This table collects calculated mean nearest-neighbour distance and density of states near the Fermi level for 8 crystals of space group I4/mmm that contain iridium, obtained with PBE as implemented in GPAW.

```
crystal,mean nearest-neighbour distance (Å),DOS within 0.2 eV of the Fermi level (states/eV per atom)
Sr2IrO4,2.133,0.549
LuIr2Si2,2.531,0.332
NiCuIr2,2.624,1.449
PdIr2,2.687,1.325
Cu3Ir,2.613,0.834
LaIr2Si2,2.588,0.378
Ni2IrSi6,2.380,0.179
Ta3NbIr4,2.808,0.779
```

The mean nearest-neighbour distance ranges from 2.133 Å for Sr2IrO4 to 2.808 Å for Ta3NbIr4. On the whole, the mean nearest-neighbour distance follows the density of states near the Fermi level, with a higher density of states near the Fermi level usually accompanied by a larger mean nearest-neighbour distance. Compared with LuIr2Si2, Sr2IrO4 has the higher density of states near the Fermi level (0.549 states/eV per atom against 0.332 states/eV per atom), but its mean nearest-neighbour distance, 2.133 Å, is smaller than the 2.531 Å of LuIr2Si2.